This table contains calculated surface energy and mean nearest-neighbour distance for 8 films with (100) faces. Method: SevenNet-0. Code: SevenNet.

```
crystal	crystal structure	film	surface energy (J/m²)	mean nearest-neighbour distance (Å)
RuRe3(100)	Imm2	6.8 Å	3.075	2.5886
Sn2SeS(100)	Pmn2_1	4.1 Å	0.167	2.6322
LaSn2(100)	Cmmm	6.8 Å	0.674	3.2082
AlFeF5(100)	Immm	5.4 Å	0.643	1.8297
HfIrSi2(100)	Pmn2_1	8.1 Å	0.969	2.5048
TaNb3N4(100)	Imm2	7.4 Å	1.627	2.1283
SiO2(100)	P4_12_12	10.0 Å	1.863	1.5869
PdF4(100)	I4_1md	9.9 Å	0.298	1.9265
```

Within this set, the surface energy gives no useful indication of the mean nearest-neighbour distance. The surface energy is highest for RuRe3(100) and lowest for Sn2SeS(100), at 3.075 J/m² and 0.167 J/m² respectively.